### Computed effective electron mass and minimum direct gap for crystals that contain sulfur

Calculations with LDA, carried out in CP2K, provided the effective electron mass and minimum direct gap of the 7 crystals that contain sulfur given in the table. The geometries were not relaxed in these calculations but had been optimized earlier with rev-vdW-DF2. The mean atomic mass depends only on the chemical formula and is therefore not a result of the calculations.

```json
[
  {"crystal": "GeSb2Te2S2 (R3m)", "electron mass (mₑ)": 0.167, "minimum direct gap (eV)": 0.647, "mean atomic mass (u)": 91},
  {"crystal": "Sn2SeS (Pmn2_1)", "electron mass (mₑ)": 0.156, "minimum direct gap (eV)": 0.736, "mean atomic mass (u)": 87},
  {"crystal": "Ge8Te4Se3S (Pm)", "electron mass (mₑ)": 0.222, "minimum direct gap (eV)": 0.382, "mean atomic mass (u)": 85},
  {"crystal": "Ge8TeSe4S3 (Pm)", "electron mass (mₑ)": 0.230, "minimum direct gap (eV)": 0.657, "mean atomic mass (u)": 70},
  {"crystal": "Ge4Se3S (Pmc2_1)", "electron mass (mₑ)": 0.228, "minimum direct gap (eV)": 0.894, "mean atomic mass (u)": 70},
  {"crystal": "MoSeS (P-6m2)", "electron mass (mₑ)": 0.629, "minimum direct gap (eV)": 0.782, "mean atomic mass (u)": 69},
  {"crystal": "MnPS3 (C2/m)", "electron mass (mₑ)": 1.414, "minimum direct gap (eV)": 1.157, "mean atomic mass (u)": 36}
]
```

Where the mean atomic mass is higher, the effective electron mass is mostly smaller. An exception to this trend is GeSb2Te2S2: its mean atomic mass is higher than that of Sn2SeS (91 u vs 87 u), yet its effective electron mass is larger (0.167 mₑ vs 0.156 mₑ). The effective electron mass is largest for MnPS3 (1.414 mₑ) and smallest for Sn2SeS (0.156 mₑ). Among the crystals in the table, 4 contain germanium. Their mean effective electron mass is 0.212 mₑ, while that of the others is 0.733 mₑ.